### Calculated formation energy, density and volume per atom of crystals that contain silicon

Scope: 11 crystals that contain silicon. Quantities: formation energy, density and volume per atom. Method: optB88-vdW, run in CP2K 2026.2. The column for mean atomic mass follows directly from each formula and involves no calculation of the crystal. Calculations of this kind say nothing about whether each crystal can be made, and some of these crystals exist only on paper.

\begin{tabular}{lrrrrr}
\hline
crystal & structure & formation energy (eV/atom) & density (g/cm³) & volume per atom (Å³) & mean atomic mass (u) \\
\hline
SiGeSn2 & Pmm2 & 0.13 & 4.80 & 29.266 & 85 \\
Ca3LaSi8 & P-4m2 & -0.41 & 3.12 & 21.427 & 40 \\
Ta3Nb2Si5 & Immm & -0.07 & 8.40 & 17.189 & 87 \\
AgPdSi2 & Cmcm & 0.05 & 6.63 & 16.939 & 68 \\
AuSi4 & Ccce & 0.39 & 6.07 & 16.931 & 62 \\
ZrTiMo2Si4 & Pmm2 & -0.23 & 5.70 & 16.142 & 55 \\
TiNbSi2Ge2 & C2 & -0.28 & 5.98 & 15.834 & 57 \\
Si3GeSn2C4 & R3m & 0.30 & 4.83 & 15.220 & 44 \\
HfSiC2 & R3m & -0.16 & 7.30 & 13.120 & 58 \\
Ti7SiC8 & P3m1 & 0.22 & 3.99 & 11.934 & 29 \\
SiGeSnN4 & Cm & -0.13 & 6.00 & 10.893 & 39 \\
\hline
\end{tabular}

In this table, the formation energy and the mean atomic mass show no clear relation. The formation energy ranges from -0.41 eV/atom for Ca3LaSi8 to 0.39 eV/atom for AuSi4.